# Overview of crystals of space group Pm-3m with calculated density and volume per atom

This table gives calculated values, not measured ones: the density and volume per atom of 14 crystals of space group Pm-3m, obtained with PBE in VASP. The formula alone fixes the mean atomic mass, so this column is not a calculated result.

| crystal | density (g/cm³) | mean atomic mass (u) | volume per atom (Å³) |
|---|---|---|---|
| Cs | 1.7 | 132.9 | 128.0 |
| Ba3Mg2 | 2.5 | 92.1 | 60.9 |
| Na4Ca3 | 1.1 | 30.3 | 45.5 |
| Cs3HS | 3.9 | 86.4 | 36.9 |
| Ag3BiAs | 6.6 | 121.5 | 30.6 |
| Mg3As2 | 3.1 | 44.6 | 23.8 |
| In3Mo3Te | 7.7 | 108.6 | 23.5 |
| W2Ge3 | 8.7 | 117.1 | 22.2 |
| WMo4 | 9.2 | 113.5 | 20.4 |
| Be3CuTe | 4.8 | 43.6 | 14.9 |
| Cd3HgO4 | 8.9 | 75.2 | 14.0 |
| Cr3PtC | 10.6 | 72.6 | 11.4 |
| Al3Si2N3 | 3.3 | 22.4 | 11.2 |
| LiW3N3 | 13.7 | 85.8 | 10.4 |

The volume per atom ranges from 10.4 Å³ for LiW3N3 to 128.0 Å³ for Cs. Ranking the crystals by volume per atom and by density gives broadly opposite orders, with a larger volume per atom usually meaning a lower density. Counter to this tendency, the density of W2Ge3 (8.7 g/cm³) is higher than that of Al3Si2N3 (3.3 g/cm³), even though the volume per atom of W2Ge3 is larger (22.2 Å³ vs 11.2 Å³). Density equals the mean atomic mass over the volume per atom. For W2Ge3 the mean atomic mass is 117.1 u, for Al3Si2N3 it is 22.4 u, and this gap is large enough that W2Ge3 ends up denser despite its larger volume per atom. For Cr3PtC and Al3Si2N3, the density differs clearly (10.6 g/cm³ and 3.3 g/cm³), although the volume per atom is nearly the same (11.4 Å³ and 11.2 Å³).